Every value in the table below is a calculated one: UPET was used with PET-OMAD-S+D3(BJ) to obtain the density, Debye temperature, shear modulus and formation energy of 16 crystals that contain silicon.

```
crystal,structure,density (g/cm³),elastic Debye temperature (K),shear modulus (GPa),formation energy (eV/atom)
MgZnSi2S6,P1,2.8,305,17,-0.89
SiGe3Se4S4,P1,4.2,239,18,-0.38
SiGeSe2S2,P1,4.0,247,18,-0.44
Si3GeSe4S4,P1,3.8,258,18,-0.50
Zn2Cu4SiGeSe8,Amm2,5.7,268,27,-0.30
ZnSiAsP,P-4,4.3,411,47,-0.20
Zn2SiGeP4,I-4,4.0,447,51,-0.23
ZrSiC2,R3m,4.6,492,55,0.04
HfSiC2,P6_3mc,7.5,402,59,-0.03
Zr3Si3N8,C2,4.8,554,68,-1.35
Si3Ge2SnN8,Pm,4.7,577,72,-0.66
Zn4SiGeSn2N8,P1,6.3,521,80,-0.41
Zr3HfSi4Se4,I4mm,7.1,439,84,-1.24
ZrHfSi2Se2,Imma,7.8,422,85,-1.22
W2MoSi6,C222,9.1,571,149,-0.57
Si5PbC6,P31m,5.2,793,151,0.05
```

The Debye temperature follows the shear modulus fairly well here. In most pairs of crystals, the one with the higher shear modulus also has the higher Debye temperature. Not every pair follows this pattern. Compare ZrHfSi2Se2 and Zr3Si3N8: ZrHfSi2Se2 has the higher shear modulus, 85 GPa to 68 GPa, and still its Debye temperature, 422 K, is lower than the 554 K of Zr3Si3N8. Another exception is found with SiGe3Se4S4 and MgZnSi2S6. SiGe3Se4S4 has the higher shear modulus of the two (18 GPa against 17 GPa), yet its Debye temperature is lower than that of MgZnSi2S6 (239 K against 305 K). The Debye temperature is highest for Si5PbC6 (793 K) and lowest for SiGe3Se4S4 (239 K). A similar shear modulus does not guarantee a similar Debye temperature. W2MoSi6 has 149 GPa and Si5PbC6 has 151 GPa, yet their Debye temperature values are 571 K and 793 K.

It should be kept in mind that these calculations cannot show whether each crystal can be made. Some exist only on paper.